## Surface energy and mean nearest-neighbour distance, calculated for films with (11-20) faces that contain aluminium

The table lists the surface energy and mean nearest-neighbour distance of 10 films with (11-20) faces that contain aluminium, calculated with EAM in LAMMPS 22 Jul 2025.

| crystal | crystal structure | film | surface energy (J/m²) | mean nearest-neighbour distance (Å) |
|---|---|---|---|---|
| Al3Cu4(11-20) | R-3m | 5.4 Å | 1.219 | 2.5249 |
| Al2CuAg(11-20) | P-6m2 | 5.7 Å | 1.254 | 2.6261 |
| AlNi(11-20) | P3m1 | 5.4 Å | 1.632 | 2.4583 |
| AlCu(11-20) | WC type | 6.9 Å | 1.430 | 2.5416 |
| Al7Cu(11-20) | R-3m | 5.7 Å | 1.116 | 2.6971 |
| Al5Ni2(11-20) | R-3m | 5.6 Å | 1.367 | 2.5098 |
| Al2Cu(11-20) | CdI2 type | 4.3 Å | 1.304 | 2.5221 |
| Al(11-20) | hcp | 4.3 Å | 1.029 | 2.8169 |
| AlCuAg(11-20) | P3m1 | 5.6 Å | 1.277 | 2.5903 |
| Al3Cu(11-20) | R-3m | 4.3 Å | 1.231 | 2.5808 |

The largest mean nearest-neighbour distance belongs to Al(11-20) and the smallest mean nearest-neighbour distance to AlNi(11-20). As a tendency, a larger mean nearest-neighbour distance goes with a lower surface energy. AlCuAg(11-20) and Al3Cu4(11-20) run against this: AlCuAg(11-20) has the larger mean nearest-neighbour distance (2.5903 Å against 2.5249 Å), yet its surface energy is higher, 1.277 J/m² against 1.219 J/m². A further exception is AlCu(11-20) against Al2Cu(11-20). AlCu(11-20) has the larger mean nearest-neighbour distance (2.5416 Å against 2.5221 Å), yet its surface energy, at 1.430 J/m², is higher than the 1.304 J/m² of Al2Cu(11-20).